Calculations with PET-OMAD-S, run in UPET, supplied the surface energy and mean nearest-neighbour distance of the 9 films that contain arsenic collected in the table below.

| crystal | crystal structure | film | surface energy (J/m²) | mean nearest-neighbour distance (Å) |
|---|---|---|---|---|
| As3P(10-11) | R-3m | 21.7 Å | 0.321 | 2.40 |
| GaInSbAs(11-20) | R3m | 8.5 Å | 0.364 | 2.57 |
| GaInBiAs(11-20) | R3m | 8.8 Å | 0.411 | 2.57 |
| GaInAsN(11-20) | P3m1 | 3.8 Å | 0.493 | 2.03 |
| Ga2SbAs(11-20) | R3m | 6.3 Å | 0.543 | 2.49 |
| ZnSnAsP(010) | Cc | 4.1 Å | 0.613 | 2.39 |
| In2AsP(110) | I-42d | 6.3 Å | 0.641 | 2.56 |
| Al3GaIn2As3P3(010) | Cm | 18.2 Å | 0.757 | 2.41 |
| PdPtAs4(100) | P-1 | 12.6 Å | 1.189 | 2.42 |

The surface energy and the mean nearest-neighbour distance show no clear connection in this table. As3P(10-11) has the lowest surface energy in the table (0.321 J/m²), and PdPtAs4(100) the highest (1.189 J/m²).